### Results for crystals that contain oxygen: density, volume per atom, bulk modulus and Debye temperature

This table holds density, volume per atom, bulk modulus and Debye temperature of 10 crystals that contain oxygen, each computed with r2SCAN+rVV10 using VASP.

| crystal | structure | density (g/cm³) | volume per atom (Å³) | bulk modulus (GPa) | elastic Debye temperature (K) |
|---|---|---|---|---|---|
| LaOF | half-Heusler | 6.17 | 15.604 | 132.55 | 398 |
| Ba2NiMoO6 | Fm-3m | 6.76 | 12.902 | 150.98 | 487 |
| ZrSnO4 | P2_1/c | 6.66 | 11.377 | 241.81 | 594 |
| NiAs2O6 | P-31m | 5.84 | 9.627 | 186.13 | 650 |
| Ba2ZrPbO6 | I4/m | 7.35 | 15.120 | 145.88 | 418 |
| PbAs2O6 | P-31m | 6.63 | 12.598 | 135.53 | 443 |
| ZrHfO4 | I-4m2 | 6.58 | 14.027 | 196.64 | 356 |
| Ba2ScGaO4F2 | I4/mmm | 6.03 | 13.529 | 137.04 | 507 |
| ZrGeO4 | I-4m2 | 5.08 | 12.410 | 198.37 | 494 |
| ZrSn3O8 | R-3 | 7.09 | 11.222 | 239.72 | 599 |

NiAs2O6 has the highest Debye temperature (650 K), ZrHfO4 the lowest (356 K). Where the volume per atom is larger, the Debye temperature is lower in most cases. The comparison between Ba2ScGaO4F2 and PbAs2O6 breaks the pattern. The volume per atom is 13.529 Å³ for Ba2ScGaO4F2 and 12.598 Å³ for PbAs2O6, but the Debye temperature of Ba2ScGaO4F2, 507 K, is higher than the 443 K found for PbAs2O6.